Collected below are the density, transverse speed of sound and longitudinal speed of sound of 10 crystals that contain molybdenum, obtained from CHGNet 0.3.0 calculations carried out with the chgnet package.

| crystal | structure | density (g/cm³) | transverse speed of sound (km/s) | longitudinal speed of sound (km/s) |
|---|---|---|---|---|
| CsYWMoO8 | P3m1 | 3.8 | 1.450 | 2.57 |
| Li2TiMoO6 | R3 | 3.8 | 2.500 | 5.10 |
| In6MoO12 | R-3 | 6.7 | 2.397 | 5.26 |
| TaNbVMoO8 | Cmm2 | 6.3 | 2.688 | 5.71 |
| TiAg2MoO6 | P4/mmm | 6.2 | 3.148 | 6.30 |
| MoO3 | P4/nmm | 4.0 | 3.480 | 6.33 |
| MoSi2 | I4/mmm | 6.2 | 2.565 | 6.62 |
| Re2MoO9 | Cmmm | 5.6 | 3.750 | 6.64 |
| WMoO6 | P4/mmm | 5.4 | 4.146 | 7.71 |
| Al2MoO6 | P4_2/mnm | 4.6 | 4.371 | 8.06 |

The longitudinal speed of sound ranges from 2.57 km/s for CsYWMoO8 to 8.06 km/s for Al2MoO6. Where the longitudinal speed of sound is higher, the transverse speed of sound is usually higher too. Counter to this trend, the longitudinal speed of sound of MoSi2 (6.62 km/s) is higher than that of TiAg2MoO6 (6.30 km/s), and yet the transverse speed of sound of MoSi2 (2.565 km/s) is lower than that of TiAg2MoO6 (3.148 km/s).